Crystals of space group R-3m that contain germanium, Debye temperature, elastic constant C13, bulk modulus and elastic constant C11

I calculated the Debye temperature, elastic constant C13, bulk modulus and elastic constant C11 of 15 crystals of space group R-3m that contain germanium with PET-OMat-S, using UPET, and collected the results in the table below.

```
crystal     elastic Debye temperature (K)  C13 (GPa)  bulk modulus (GPa)  C11 (GPa)
ZrSi3Ge2N8                          855.7      89.53              212.03        477
VGeN2                               627.1      39.42              118.94        297
GeSn5N8                             526.2      61.88              160.94        318
ZnGeN2                              488.4      77.46              193.05        407
Co3Ge2S2                            428.8      63.96              107.64        184
CaGe2                               326.7      26.21               48.69        102
PtGeO2                              300.4     116.68              140.96        161
CoNiGe4                             286.8     103.58              123.26        165
NiMoGe4                             272.1      88.76              114.30        139
HfNbGe2                             257.5     124.72              132.17        182
Al8Ge5B                             255.4      42.42               60.90         83
HfTiGe2                             254.6      95.66              106.01        155
Ge5Te3Se2                           253.0      33.51               45.97         84
Pt4GeSe5                            206.4      95.92              106.74        152
Ac4MgHgGe2                          133.2      29.91               42.19         62
```

In this table ZrSi3Ge2N8 reaches the highest Debye temperature, 855.7 K, while Ac4MgHgGe2 has the lowest Debye temperature, 133.2 K. Most crystals with a higher elastic constant C11 also come out with a higher Debye temperature.

HfNbGe2 has a higher elastic constant C11 than CaGe2 (182 GPa against 102 GPa), yet its Debye temperature is lower (257.5 K against 326.7 K). I see the same kind of exception for Pt4GeSe5 and Al8Ge5B. With 152 GPa, Pt4GeSe5 has a higher elastic constant C11 than Al8Ge5B with 83 GPa, but its Debye temperature of 206.4 K is lower than the 255.4 K of Al8Ge5B. Averaged over the 4 crystals that contain nitrogen, the Debye temperature is 624.4 K. For the rest it is 270.4 K.